Table of work function and density of states near the Fermi level for films with (11-20) faces

Below are the work function and density of states near the Fermi level of 7 films with (11-20) faces. All values come from calculations with WC in Quantum ESPRESSO. Before these calculations, the structures had been relaxed with PBE.

| crystal | crystal structure | film | work function (eV) | DOS within 0.2 eV of the Fermi level (states/eV per atom) |
|---|---|---|---|---|
| WSi3C4(11-20) | P3m1 | 7.8 Å | 4.85 | 0.27 |
| In(11-20) | R-3m | 9.0 Å | 3.71 | 0.47 |
| WN(11-20) | WC type | 11.5 Å | 4.55 | 0.50 |
| NbN(11-20) | WC type | 8.9 Å | 4.15 | 0.55 |
| PdTe(11-20) | NiAs type | 10.5 Å | 4.75 | 0.57 |
| Re(11-20) | hcp | 9.7 Å | 4.49 | 0.71 |
| TiCuSb(11-20) | P6_3/mmc | 9.0 Å | 4.28 | 1.09 |

In this table, the density of states near the Fermi level and the work function show no clear relation to each other.